## Calculated values of densities of states near the Fermi level, crystals of space group P2/m that contain chlorine

Values of densities of states near the Fermi level were calculated for 6 crystals of space group P2/m that contain chlorine using LDA in GPAW 26.7.0 and are tabulated here. The crystal structures were relaxed with PBE+D3(BJ) before these calculations. The mean atomic mass is not a calculated result but follows directly from the formula.

```
crystal     DOS within 0.2 eV of the Fermi level (states/eV per atom)  mean atomic mass (u)
NbAlAs2Cl2                                                      0.483                    57
ScTaP2Cl2                                                       0.338                    60
ScTaAs2Cl2                                                      0.417                    74
ScTaSb2Cl2                                                      0.513                    90
NbAlBi2Cl2                                                      0.639                   101
ScTaBi2Cl2                                                      0.526                   119
```

Ranked by density of states near the Fermi level, the crystals largely follow the same ranking in mean atomic mass, but the match is not exact. One exception is NbAlAs2Cl2 compared with ScTaP2Cl2. Its density of states near the Fermi level of 0.483 states/eV per atom exceeds the 0.338 states/eV per atom of ScTaP2Cl2, while its mean atomic mass of 57 u is lower than the 60 u of ScTaP2Cl2.

The density of states near the Fermi level increases monotonically along the group series ScTaP2Cl2 0.338 states/eV per atom, ScTaAs2Cl2 0.417 states/eV per atom, ScTaSb2Cl2 0.513 states/eV per atom, ScTaBi2Cl2 0.526 states/eV per atom. The density of states near the Fermi level ranges from 0.338 states/eV per atom for ScTaP2Cl2 to 0.639 states/eV per atom for NbAlBi2Cl2.